Results for films with (001) faces: ionisation energy, minimum direct gap and surface energy

Runs in the unnamed code with PBEsol gave the ionisation energy, minimum direct gap and surface energy of the 10 films with (001) faces listed in the table.

| crystal | crystal structure | film | ionisation energy (eV) | minimum direct gap (eV) | surface energy (J/m²) |
|---|---|---|---|---|---|
| SiO2(001) | P4_12_12 | 10.6 Å | 8.082 | 3.8 | 2.046 |
| ZnMoO4(001) | P2/c | 9.7 Å | 7.738 | 2.9 | 0.797 |
| TiO2(001) | Pnma | 9.0 Å | 6.641 | 2.8 | 0.795 |
| LiBr(001) | rock salt | 16.2 Å | 6.569 | 4.9 | 0.147 |
| Ag2SeO4(001) | Fddd | 12.5 Å | 6.297 | 0.5 | 0.349 |
| ZrTiO4(001) | P2/c | 12.7 Å | 6.142 | 2.3 | 1.098 |
| RuS2(001) | Pa-3 | 5.6 Å | 5.015 | 0.9 | 1.385 |
| PtSbAs(001) | P2_13 | 6.2 Å | 4.851 | 0.4 | 0.977 |
| ZrSeO(001) | P2_13 | 11.6 Å | 4.504 | 1.6 | 1.272 |
| Li9Bi2Sb(001) | Immm | 21.0 Å | 3.946 | 0.6 | 0.597 |

SiO2(001) came out with the highest surface energy (2.046 J/m²), while LiBr(001) had the lowest surface energy (0.147 J/m²). No clear tendency linked the surface energy to the minimum direct gap among these crystals.